This table summarises the mean nearest-neighbour distance and surface energy of 7 films that contain gallium. The values are not measured but were calculated with MACE-MPA-0 in MACE 0.3.16.

| crystal | crystal structure | film | mean nearest-neighbour distance (Å) | surface energy (J/m²) |
|---|---|---|---|---|
| AlGa4As4P(100) | Imm2 | 8.0 Å | 2.416 | 0.61 |
| Ga5Sb4As(100) | Imm2 | 4.3 Å | 2.569 | 0.38 |
| AlGaPN(11-20) | P3m1 | 5.3 Å | 1.980 | 0.68 |
| Ga5SbAs4(11-20) | R3m | 4.1 Å | 2.464 | 0.47 |
| GaP(11-20) | wurtzite | 5.8 Å | 2.337 | 0.65 |
| GaBi(110) | zinc blende | 11.2 Å | 2.742 | 0.30 |
| AlGaSbAs(11-20) | R3m | 4.1 Å | 2.499 | 0.46 |

The mean nearest-neighbour distance ranges from 1.980 Å for AlGaPN(11-20) to 2.742 Å for GaBi(110). The ranking by surface energy is the precise inverse of the ranking by mean nearest-neighbour distance for every crystal in the table.